This table holds calculated values of the substitution energy and density of states near the Fermi level for 20 point defects in crystals that contain palladium. All calculations used PBEsol and were run in GPAW 26.7.0.

| crystal | crystal structure | defect | substitution energy (eV) | DOS within 0.4 eV of the Fermi level (states/eV per atom) |
|---|---|---|---|---|
| NiPdSiGe | Pmc2_1 | Pt-doped, cell of 32 atoms | -0.2 | 0.29 |
| BaPd2As2 | I4/mmm | Pt-doped, cell of 25 atoms | 0.2 | 0.48 |
| PdGe | Pnma | Si-doped, cell of 32 atoms | -0.2 | 0.28 |
| ScTaPd6 | P4/mmm | Cd-doped, cell of 32 atoms | 1.5 | 0.14 |
| In2Au3Pd6Bi | I4/mmm | Cd-doped, cell of 24 atoms | -0.2 | 0.42 |
| Pd4Pt2Si3 | Amm2 | Au-doped, cell of 36 atoms | 1.2 | 0.17 |
| LiGaPdCl6 | P-31c | Ge-doped, cell of 36 atoms | 0.8 | 0.46 |
| CaPd3O4 | Pm-3n | F-doped, cell of 32 atoms | 0.2 | 0.23 |
| NiPd2PtSi2 | P-4m2 | Au-doped, cell of 24 atoms | 1.3 | 0.46 |
| NiPdSi | P-62m | Sb-doped, cell of 27 atoms | 1.9 | 0.23 |
| PdSe2 | Pa-3 | Cu-doped, cell of 24 atoms | 0.5 | 0.56 |
| PdPtSi | I-4m2 | Au-doped, cell of 24 atoms | 1.4 | 0.42 |
| SrGa2CdPd | Cmme | Au-doped, cell of 30 atoms | -0.5 | 0.51 |
| Pd2Ge | P-62m | Ga-doped, cell of 27 atoms | -0.2 | 0.27 |
| PdSi | Pnma | Ag-doped, cell of 32 atoms | 1.9 | 0.29 |
| PdIrGe | P4/nmm | Bi-doped, cell of 24 atoms | 1.1 | 0.69 |
| PdPtSiGe | P2_1/m | Ga-doped, cell of 32 atoms | -0.6 | 0.26 |
| SrPd2Ge2 | I4/mmm | Ga-doped, cell of 25 atoms | 0.0 | 0.54 |
| Pd6Si2Ge | P-62m | Au-doped, cell of 27 atoms | 0.8 | 0.18 |
| Pd2As | P-62m | Si-doped, cell of 27 atoms | -1.0 | 0.47 |

For these crystals, knowing the density of states near the Fermi level tells you little about the substitution energy. At the top of the range in density of states near the Fermi level sits Bi-doped PdIrGe with 0.69 states/eV per atom, and at the bottom Cd-doped ScTaPd6 with 0.14 states/eV per atom.

Only neutral defects are considered, and any atom added or removed is exchanged with its pure element.